### Results for crystals of space group Amm2: maximum atomic spin moments

The following table gives the maximum atomic spin moments of 13 crystals of space group Amm2, as calculated in Quantum ESPRESSO 7.5 with PBEsol. No calculation was needed for the mean atomic mass, since it follows from the formula.

| crystal | max. spin moment of an atom (μB) | mean atomic mass (u) |
|---|---|---|
| FeCoB2 | 0.86 | 34 |
| Fe2CoNi3B6 | 1.00 | 34 |
| Mn2FeCo3P3 | 2.57 | 48 |
| Al2Co3Cu3 | 1.10 | 53 |
| Mn3Ni2AgP3 | 2.21 | 54 |
| KHf2FeO6 | 3.54 | 55 |
| AlFe3Ni3Sb | 2.06 | 62 |
| FePtB2 | 1.20 | 68 |
| MnFeNi9Pt | 3.13 | 70 |
| Mn2Fe2Ni3Pt | 3.04 | 74 |
| MnFeNi5Pt | 3.21 | 75 |
| Mn2NiPd3Ge3 | 3.39 | 78 |
| Fe4CoNiPt2 | 2.68 | 91 |

In most cases, a higher mean atomic mass goes together with a larger maximum atomic spin moment. One exception: Fe4CoNiPt2 has a higher mean atomic mass than KHf2FeO6 (91 u against 55 u), while the maximum atomic spin moment of Fe4CoNiPt2 is smaller (2.68 μB against 3.54 μB). The same departure from the tendency is seen for FePtB2 relative to Mn2FeCo3P3. FePtB2 has a higher mean atomic mass, 68 u as opposed to 48 u. Its maximum atomic spin moment is nevertheless smaller, at 1.20 μB compared with 2.57 μB for Mn2FeCo3P3. Two crystals with nearly equal mean atomic mass are Mn3Ni2AgP3 (54 u) and KHf2FeO6 (55 u). Their maximum atomic spin moment still differs clearly: 2.21 μB for Mn3Ni2AgP3, 3.54 μB for KHf2FeO6. Averaged over the 3 crystals that contain boron, the maximum atomic spin moment is 1.02 μB, compared with 2.69 μB for the rest. The largest maximum atomic spin moment in the table belongs to KHf2FeO6 (3.54 μB), and the smallest belongs to FeCoB2 (0.86 μB).

Calculations of this kind do not show whether all of these crystals can be made, and some of them exist only on paper.